A comparison of band gaps in crystals that contain nitrogen

Listed below are the band gaps of 11 crystals that contain nitrogen, as obtained from calculations at the PBEsol level with VASP 6.6.1. The column for mean atomic mass is derived from the chemical formulae rather than from the calculations.

| crystal | structure | mean atomic mass (u) | band gap (eV) |
|---|---|---|---|
| HfN | NiAs type | 96.25 | 0.00 |
| GdN | zinc blende | 85.63 | 1.12 |
| ScAlN2 | P3m1 | 24.99 | 3.07 |
| GaN | P3m1 | 41.87 | 1.89 |
| TaN | rock salt | 97.48 | 0.00 |
| Zr3N2 | R-3c | 60.34 | 0.00 |
| TaN | P-62m | 97.48 | 0.00 |
| AlN | I4mm | 20.49 | 4.53 |
| Si3N4 | P31c | 20.04 | 4.54 |
| TaN | P6/mmm | 97.48 | 0.00 |
| GaN | C222_1 | 41.87 | 1.70 |

Of the crystals in the table, 3 contain tantalum. Their band gap averages 0.00 eV, against 2.11 eV for the others. On the whole, a higher mean atomic mass is accompanied by a smaller band gap. An exception is GdN. Its mean atomic mass (85.63 u) is higher than that of Zr3N2 (60.34 u), yet its band gap, 1.12 eV, is larger than the 0.00 eV of Zr3N2. As is usual for PBEsol, the calculated band gaps are expected to be smaller than measured ones.